# Calculated formation energy and density for crystals of space group R-3m

Below are calculated values of the formation energy and density for 17 crystals of space group R-3m, obtained with PET-MAD-S 1.6 in UPET 0.3.1. Unlike the other columns, the mean atomic mass comes straight from the chemical formula and was not calculated.

| crystal | formation energy (eV/atom) | mean atomic mass (u) | density (g/cm³) |
|---|---|---|---|
| Mg6As3P | −0.62 | 40 | 2.9 |
| ZnAl7 | 0.01 | 32 | 3.4 |
| CsRbBr2 | −2.11 | 95 | 3.5 |
| LiYF4 | −3.92 | 29 | 3.8 |
| GeSnS2 | −0.29 | 64 | 4.8 |
| CdCN2 | −0.07 | 38 | 4.8 |
| Sc3GaN4 | −1.71 | 33 | 5.0 |
| Ga2SbCl | −0.18 | 74 | 5.0 |
| LiSbSe2 | −0.70 | 72 | 5.1 |
| CsLuS2 | −2.13 | 93 | 5.6 |
| Cd4SeS3 | −0.73 | 78 | 6.2 |
| Lu2Y | 0.03 | 146 | 8.1 |
| LiHg | −0.26 | 104 | 8.8 |
| Sr2InCdHg4 | −0.44 | 151 | 9.5 |
| Mo2N | −0.39 | 69 | 9.6 |
| LiAu | −0.42 | 102 | 10.9 |
| Ta2SiC | −0.51 | 100 | 12.2 |

At one end of the range sits Lu2Y, whose formation energy is 0.03 eV/atom, and at the other end sits LiYF4, with −3.92 eV/atom. Sorting the crystals by mean atomic mass gives no clear ordering of the formation energy.